Results for germanium vacancies: maximum atomic spin moment and gap between filled and empty levels

Listed below are 7 germanium vacancies together with their maximum atomic spin moment and gap between filled and empty levels, as obtained from calculations with mBJ in VASP. Prior to these calculations, the structures had been relaxed with PBEsol.

```
crystal   crystal structure                                                defect  max. spin moment of an atom (μB)  gap between filled and empty levels (eV)
Si3Ge3N8                P-6                          Ge vacancy, cell of 27 atoms                              0.62                                      1.91
Ge3N4                 I-43d                          Ge vacancy, cell of 27 atoms                              0.59                                      1.90
Si3Ge                 P-4m2                          Ge vacancy, cell of 63 atoms                              0.00                                      0.18
SiGe7                  P3m1            Ge vacancy (site 2 of 7), cell of 31 atoms                              0.00                                      0.00
GeO2               P4_2/mnm                          Ge vacancy, cell of 23 atoms                              0.64                                      0.00
Ge3Sn3N8               R-3m            Ge vacancy (6-fold site), cell of 27 atoms                              0.49                                      0.00
Si3Ge2                 C2/m  Ge vacancy (next to 1 Ge and 3 Si), cell of 29 atoms                              0.01                                      0.00
```

Within this set, the maximum atomic spin moment shows no evident dependence on the gap between filled and empty levels. A comparison of group means shows that the 4 crystals that contain silicon average 0.16 μB in maximum atomic spin moment, and the others 0.57 μB.